# Crystals of space group Cm: longitudinal speed of sound and mean nearest-neighbour distance

For 11 crystals of space group Cm, longitudinal speed of sound and mean nearest-neighbour distance were calculated with MACE-MPA-0+D3(BJ) in MACE and are tabulated below.

```
crystal        longitudinal speed of sound (km/s)  mean nearest-neighbour distance (Å)
Hg7Te5SeS                                     2.7                               2.7311
In3Sb3Te4SeS4                                 2.8                               2.7475
HgCdTe2                                       2.9                               2.8334
Al3In3Sb4As2                                  4.1                               2.6127
LaLu5Sc2O12                                   5.2                               2.1216
GdGa3O6                                       5.4                               1.9105
Ta3NbN4O4                                     6.1                               1.9563
Sc2HfSiO7                                     6.2                               1.8257
HfGe5N4O6                                     6.3                               1.9331
TaNb2P3                                       7.2                               2.4864
Mg2TiSiO6                                     8.2                               1.8380
```

Where the longitudinal speed of sound is higher, the mean nearest-neighbour distance is usually smaller. Counter to this, the mean nearest-neighbour distance of TaNb2P3 (2.4864 Å) is larger than that of GdGa3O6 (1.9105 Å), although TaNb2P3 has the higher longitudinal speed of sound (7.2 km/s against 5.4 km/s). Averaged over the 3 crystals that contain tellurium, the longitudinal speed of sound is 2.8 km/s. The remaining crystals average 6.1 km/s. The longitudinal speed of sound is highest for Mg2TiSiO6, at 8.2 km/s, and lowest for Hg7Te5SeS, at 2.7 km/s. Such calculations do not show whether all of these crystals can be made, and some exist only on paper.